All values in the table below are results of calculations with MS2 in VASP 6.6.1. They give the minimum direct gap, ionisation energy and electron affinity of 10 films with (100) faces. The structures used here are those obtained earlier by relaxation with PBE.

```json
[
  {"crystal": "Si4GeSn(100)", "crystal structure": "Imm2", "film": "4.0 Å, H-capped", "minimum direct gap (eV)": 2.0, "ionisation energy (eV)": 5.05, "electron affinity (eV)": 3.09},
  {"crystal": "LiAg3Cl4(100)", "crystal structure": "C2/m", "film": "19.1 Å", "minimum direct gap (eV)": 1.9, "ionisation energy (eV)": 6.11, "electron affinity (eV)": 4.25},
  {"crystal": "NaTaO3(100)", "crystal structure": "Cmcm", "film": "3.6 Å", "minimum direct gap (eV)": 3.2, "ionisation energy (eV)": 6.63, "electron affinity (eV)": 3.48},
  {"crystal": "YTaO4(100)", "crystal structure": "I-4m2", "film": "8.0 Å", "minimum direct gap (eV)": 4.1, "ionisation energy (eV)": 6.69, "electron affinity (eV)": 2.97},
  {"crystal": "ZrTiO4(100)", "crystal structure": "I-4m2", "film": "5.9 Å", "minimum direct gap (eV)": 3.1, "ionisation energy (eV)": 6.77, "electron affinity (eV)": 3.88},
  {"crystal": "ZnSnO3(100)", "crystal structure": "C2/m", "film": "10.4 Å", "minimum direct gap (eV)": 1.8, "ionisation energy (eV)": 6.89, "electron affinity (eV)": 5.15},
  {"crystal": "Al2O3(100)", "crystal structure": "C2/m", "film": "17.4 Å", "minimum direct gap (eV)": 4.9, "ionisation energy (eV)": 7.00, "electron affinity (eV)": 2.37},
  {"crystal": "GeSnO4(100)", "crystal structure": "P-42_1m", "film": "9.3 Å", "minimum direct gap (eV)": 1.8, "ionisation energy (eV)": 8.25, "electron affinity (eV)": 6.45},
  {"crystal": "SnO2(100)", "crystal structure": "rutile", "film": "12.1 Å", "minimum direct gap (eV)": 1.6, "ionisation energy (eV)": 8.27, "electron affinity (eV)": 6.63},
  {"crystal": "SiO2(100)", "crystal structure": "rutile", "film": "4.2 Å", "minimum direct gap (eV)": 5.1, "ionisation energy (eV)": 9.14, "electron affinity (eV)": 4.12}
]
```

Crystals with a larger minimum direct gap tend to have a smaller electron affinity. An exception is SiO2(100) compared with Si4GeSn(100). Although SiO2(100) has the larger minimum direct gap, 5.1 eV against 2.0 eV, its electron affinity of 4.12 eV is larger than the 3.09 eV of Si4GeSn(100). Of all crystals listed, SiO2(100) has the largest minimum direct gap (5.1 eV) and SnO2(100) the smallest (1.6 eV).